For 9 crystals that contain hafnium, the densities of states near the Fermi level were calculated with PBEsol. The calculations were performed with GPAW 26.7.0, and the results are collected in the table. The structures used here were obtained from a previous relaxation with rev-vdW-DF2. The mean atomic mass is given for reference and is derived from the chemical formula alone.

```json
[
  {"crystal": "HfPtTe4", "structure": "P2/m", "DOS within 0.2 eV of the Fermi level (states/eV per atom)": 0.405, "mean atomic mass (u)": 147.33},
  {"crystal": "HfMoTe4", "structure": "P-6m2", "DOS within 0.2 eV of the Fermi level (states/eV per atom)": 0.304, "mean atomic mass (u)": 130.81},
  {"crystal": "HfMoTe3Se", "structure": "P3m1", "DOS within 0.2 eV of the Fermi level (states/eV per atom)": 0.304, "mean atomic mass (u)": 122.70},
  {"crystal": "HfNbTe2Se2", "structure": "P2/m", "DOS within 0.2 eV of the Fermi level (states/eV per atom)": 0.552, "mean atomic mass (u)": 114.09},
  {"crystal": "Hf2VSe6", "structure": "P-3m1", "DOS within 0.2 eV of the Fermi level (states/eV per atom)": 0.304, "mean atomic mass (u)": 97.97},
  {"crystal": "HfTiSe4", "structure": "P-3m1", "DOS within 0.2 eV of the Fermi level (states/eV per atom)": 0.198, "mean atomic mass (u)": 90.37},
  {"crystal": "HfWSeS3", "structure": "P3m1", "DOS within 0.2 eV of the Fermi level (states/eV per atom)": 0.257, "mean atomic mass (u)": 89.58},
  {"crystal": "HfVSe2S2", "structure": "P-3m1", "DOS within 0.2 eV of the Fermi level (states/eV per atom)": 0.318, "mean atomic mass (u)": 75.25},
  {"crystal": "HfSiC2", "structure": "Pmm2", "DOS within 0.2 eV of the Fermi level (states/eV per atom)": 0.374, "mean atomic mass (u)": 57.65}
]
```

For the crystals in the table, the mean atomic mass gives no clear indication of the density of states near the Fermi level. The density of states near the Fermi level is highest for HfNbTe2Se2 (0.552 states/eV per atom) and lowest for HfTiSe4 (0.198 states/eV per atom).